## Computed effective hole mass and effective electron mass across sheets that contain sulfur

Below are 13 sheets that contain sulfur. For each, the table gives effective hole mass and effective electron mass, calculated with LDA in GPAW. Each crystal structure was first relaxed with PBE+D3(BJ), then used in these calculations.

| crystal | form | hole mass (mₑ) | electron mass (mₑ) |
|---|---|---|---|
| GaS | 2 layers | 3.4 | 0.495 |
| Sn2SeS3 | 3 layers | 0.5 | 0.361 |
| Sb4Se3S3 | 2 layers | 0.3 | 0.132 |
| GeSn3Se4S4 | 2 layers | 0.6 | 0.343 |
| SnSeS | 3 layers | 0.4 | 0.353 |
| WMo2S6 | single layer | 0.5 | 0.429 |
| GaInS2 | 2 layers | 3.2 | 0.196 |
| Zr2Hf2Se3S5 | 2 layers | 0.2 | 0.342 |
| Sb2S3 | 2 layers | 0.9 | 0.142 |
| WS2 | 2 layers | 0.9 | 0.593 |
| PtSnSe2S2 | 3 layers | 0.5 | 0.873 |
| As2S3 | 2 layers | 0.9 | 1.346 |
| HfS2 | 2 layers | 0.2 | 0.417 |

No clear link between effective electron mass and effective hole mass appears here. As2S3 has the largest effective electron mass in the table, at 1.346 mₑ. Sb4Se3S3 has the smallest effective electron mass, at 0.132 mₑ.